# Defect formation energy and gap between filled and empty levels calculated for point defects in crystals that contain silicon

Calculations with PBEsol, run in Quantum ESPRESSO, gave the defect formation energy and gap between filled and empty levels of 9 point defects in crystals that contain silicon, which are listed in the table.

| crystal | crystal structure | defect | defect formation energy (eV) | gap between filled and empty levels (eV) |
|---|---|---|---|---|
| Al2SiO5 | P-1 | O vacancy (site 9 of 10), cell of 31 atoms | 6.2 | 4.05 |
| Li2SiO3 | Cmc2_1 | O vacancy (4-fold site), cell of 35 atoms | 5.7 | 3.94 |
| Si3GeO8 | Pmmm | O interstitial, cell of 37 atoms | 4.2 | 3.69 |
| SnSiO4 | Cmmm | O vacancy (3-fold site), −1% biaxial strain in the (001) plane, cell of 23 atoms | 3.9 | 2.35 |
| SiO2 | P4_12_12 | Si vacancy, cell of 23 atoms | 7.4 | 0.91 |
| Si5PbC6 | Cm | C vacancy (site 2 of 6), cell of 23 atoms | 1.6 | 0.86 |
| SrSiN2 | P2_1/c | N vacancy (3-fold site), cell of 31 atoms | 4.4 | 0.28 |
| SiGe7 | Cmm2 | Ge vacancy (site 3 of 5), cell of 31 atoms | 2.5 | 0.00 |
| Si2GeN4 | P2_1/m | Si vacancy (site 1 of 2), cell of 27 atoms | 11.9 | 0.00 |

The defect formation energy ranged from 1.6 eV for the C vacancy in Si5PbC6 to 11.9 eV for the Si vacancy in Si2GeN4, so these two crystals had the lowest and the highest defect formation energy in the set. No clear connection between the gap between filled and empty levels and the defect formation energy was found in this set. We considered neutral defects only, and their energies assumed that atoms were exchanged with the pure elements.